PET-OMat-S calculations in UPET 0.3.1 gave the elastic constant C44, maximum zone-centre phonon frequency without LO shift and volume per atom listed here for 7 crystals of three elements.

| crystal | structure | C44 (GPa) | max. phonon at Γ, no LO shift (cm⁻¹) | volume per atom (Å³) |
|---|---|---|---|---|
| TmNiP | half-Heusler | 48.45 | 238 | 17.043 |
| SiSn2Pb5 | P3m1 | 9.29 | 252 | 38.425 |
| NbAlC2 | P6_3mc | 65.01 | 779 | 13.348 |
| Al2TeN | R-3m | 40.00 | 333 | 15.748 |
| Al2GaPt2 | P3m1 | 66.30 | 311 | 16.460 |
| HfV4N5 | I4/m | 107.80 | 688 | 9.565 |
| ErAg4Re | F-43m | 36.71 | 271 | 18.945 |

At the top of the range in elastic constant C44 stood HfV4N5 with 107.80 GPa, and at the bottom SiSn2Pb5 with 9.29 GPa. Where the volume per atom was larger, the elastic constant C44 was mostly lower. Against this tendency, TmNiP had a larger volume per atom than Al2TeN (17.043 Å³ and 15.748 Å³) but a higher elastic constant C44 (48.45 GPa and 40.00 GPa).